The table reports minimum direct gap, surface energy and ionisation energy for 11 films that contain oxygen. These values were not measured but calculated, with PBE in VASP.

| crystal | crystal structure | film | minimum direct gap (eV) | surface energy (J/m²) | ionisation energy (eV) |
|---|---|---|---|---|---|
| TaAlO4(010) | Pbcn | 5.7 Å | 4.41 | 0.752 | 7.5 |
| TiO2(010) | Pbcn | 8.4 Å | 2.61 | 0.797 | 7.1 |
| CsClO4(001) | F-43m | 4.0 Å | 5.26 | 0.059 | 6.8 |
| LaVO4(100) | I4_1/amd | 3.8 Å | 3.53 | 0.455 | 6.8 |
| ScAlO3(11-20) | R-3 | 5.1 Å | 3.37 | 1.376 | 6.3 |
| ZnBeO2(11-20) | P3m1 | 8.9 Å | 2.38 | 0.435 | 5.9 |
| La2O3(0001) | P-3m1 | 18.5 Å | 4.00 | 0.633 | 5.5 |
| MgO(001) | rock salt | 6.4 Å | 3.43 | 0.898 | 5.2 |
| Mg4CdO5(010) | Immm | 8.8 Å | 2.13 | 0.681 | 5.0 |
| SnPbO2(110) | Imma | 5.9 Å | 1.76 | 0.371 | 4.4 |
| Sr4Sb2O(100) | I4/mmm | 10.0 Å | 0.41 | 0.676 | 2.8 |

The ionisation energy is highest for TaAlO4(010) (7.5 eV) and lowest for Sr4Sb2O(100) (2.8 eV). In most cases, the minimum direct gap is larger where the ionisation energy is higher. One deviation is seen for TiO2(010) compared with La2O3(0001): the ionisation energy is higher for TiO2(010) (7.1 eV) than for La2O3(0001) (5.5 eV), whereas the minimum direct gap of TiO2(010) (2.61 eV) is smaller than that of La2O3(0001) (4.00 eV).